The elastic constant C11 and volume per atom of 9 crystals with the half-Heusler structure are given in the table below. None of these values is measured: each was calculated with PET-OMAD-S in UPET.

| crystal | C11 (GPa) | volume per atom (Å³) |
|---|---|---|
| ZrCoBi | 247 | 19.268 |
| LiInSn | 54 | 24.829 |
| InNiBi | 146 | 21.257 |
| LiTlGe | 63 | 22.024 |
| ZrPdSn | 182 | 20.890 |
| MgAgAs | 67 | 19.848 |
| HfNiGe | 246 | 16.198 |
| HfNiSn | 235 | 18.386 |
| HfNiSi | 277 | 15.676 |

Broadly speaking, the volume per atom falls as the elastic constant C11 rises, though there are some exceptions. ZrCoBi and HfNiGe are a case where the tendency fails, since ZrCoBi has the higher elastic constant C11 (247 GPa compared with 246 GPa) but a volume per atom that is larger (19.268 Å³ compared with 16.198 Å³). The elastic constant C11 is highest for HfNiSi, at 277 GPa, and lowest for LiInSn, at 54 GPa.